For each of 6 point defects in crystals that contain molybdenum the table gives maximum atomic spin moment and density of states near the Fermi level from PBE+D3(BJ) calculations run in VASP.

| crystal | crystal structure | defect | max. spin moment of an atom (μB) | DOS within 0.4 eV of the Fermi level (states/eV per atom) |
|---|---|---|---|---|
| VMoSeS3 | P3m1 | Ga-doped, cell of 24 atoms | 0.55 | 0.364 |
| VMoSe4 | P-6m2 | Bi-doped, cell of 24 atoms | 0.85 | 0.545 |
| TaMo3S8 | P-6m2 | Fe-doped, cell of 36 atoms | 1.15 | 0.304 |
| TiMoTeS3 | P3m1 | Te-on-Mo antisite, cell of 24 atoms | 0.12 | 0.487 |
| VMoS4 | P-6m2 | Mo-on-V antisite, cell of 24 atoms | 0.24 | 0.320 |
| VMoSe2S2 | P3m1 | Br-doped, cell of 24 atoms | 0.57 | 0.372 |

No pattern connecting maximum atomic spin moment and density of states near the Fermi level emerges from this table. No crystal in the table exceeds Bi-doped VMoSe4 in density of states near the Fermi level (0.545 states/eV per atom), and none falls below Fe-doped TaMo3S8 (0.304 states/eV per atom).